For 13 point defects in crystals that contain sulfur, the following table gives the change in volume per atom and distance to the site's neighbours. All values were calculated with SevenNet-l3i5, using SevenNet.

<table>
<tr><th>crystal</th><th>crystal structure</th><th>defect</th><th>change in volume (%)</th><th>mean distance to neighbours (Å)</th></tr>
<tr><td>Mg2Zn2Se3S</td><td>P3m1</td><td>N-doped, cell of 32 atoms</td><td>-2.30</td><td>2.038</td></tr>
<tr><td>CuInS2</td><td>I-42d</td><td>12.5% Si</td><td>-2.42</td><td>2.214</td></tr>
<tr><td>AlInCu2S4</td><td>I-4</td><td>Co-doped, cell of 32 atoms</td><td>-0.13</td><td>2.252</td></tr>
<tr><td>Mg2Zn3CdS6</td><td>P3m1</td><td>Cu-doped, cell of 36 atoms</td><td>-1.27</td><td>2.329</td></tr>
<tr><td>NaLiMn2S4</td><td>Pmm2</td><td>12.5% As</td><td>0.66</td><td>2.440</td></tr>
<tr><td>Mg6SeSO4</td><td>P-3m1</td><td>P-doped, cell of 48 atoms</td><td>0.01</td><td>2.476</td></tr>
<tr><td>GaInS3</td><td>R32</td><td>25% Ge</td><td>0.77</td><td>2.504</td></tr>
<tr><td>ScS</td><td>Immm</td><td>25% Zr, −0.75% biaxial strain in the (110) plane</td><td>0.39</td><td>2.614</td></tr>
<tr><td>TaAgS3</td><td>Cmcm</td><td>Zr-doped, cell of 30 atoms</td><td>1.31</td><td>2.652</td></tr>
<tr><td>Cd5Te4S</td><td>R3m</td><td>Se-doped, cell of 30 atoms</td><td>-1.26</td><td>2.708</td></tr>
<tr><td>Zr2Sn2SeS7</td><td>Cm</td><td>As-doped, cell of 24 atoms</td><td>0.75</td><td>2.756</td></tr>
<tr><td>Cd4TeS3</td><td>Amm2</td><td>16.7% I</td><td>4.95</td><td>2.965</td></tr>
<tr><td>SnPbTeS</td><td>R3m</td><td>Bi-doped, cell of 28 atoms</td><td>0.06</td><td>3.203</td></tr>
</table>

The change in volume per atom ranges from -2.42 % for CuInS2 with 12.5% Si to 4.95 % for Cd4TeS3 with 16.7% I. There is a tendency for change in volume per atom and distance to the site's neighbours to go together: a larger change in volume per atom generally comes with a larger distance to the site's neighbours. An exception is NaLiMn2S4 with 12.5% As: its change in volume per atom is larger than that of Se-doped Cd5Te4S (0.66 % against -1.26 %), yet its distance to the site's neighbours is smaller (2.440 Å against 2.708 Å).